Calculated band gap, lattice parameter a and density for crystals of space group R3c

Below you find the band gap, lattice parameter a and density for 8 crystals of space group R3c. The numbers are calculated values. We used PBE+U in VASP 6.6.1. The mean atomic mass is listed for comparison. It is worked out from the formula alone.

```
crystal	band gap (eV)	mean atomic mass (u)	a (Å)	density (g/cm³)
ScCrO3	2.528	28.99	5.23	4.4
CrAlO3	2.901	25.39	4.95	4.4
ZrMnO3	3.669	38.83	5.45	5.1
ZrFeO3	2.886	39.01	5.40	5.4
CrGaO3	2.523	33.94	5.08	5.5
FeSbO3	2.160	45.12	5.66	5.6
ZrZnO3	4.045	40.92	5.31	5.8
CrInO3	1.997	42.96	5.33	6.2
```

The largest lattice parameter a belongs to FeSbO3 (5.66 Å). The smallest lattice parameter a belongs to CrAlO3 (4.95 Å). Compare the lattice parameter a with the mean atomic mass. On the whole, a larger lattice parameter a comes with a higher mean atomic mass. ZrMnO3 and ZrZnO3 break the pattern. ZrMnO3 has the larger lattice parameter a, at 5.45 Å against 5.31 Å. Its mean atomic mass, 38.83 u, is lower than the 40.92 u of ZrZnO3. Among the crystals that contain chromium, 4 in all, the mean lattice parameter a is 5.15 Å. Among the others it is 5.46 Å.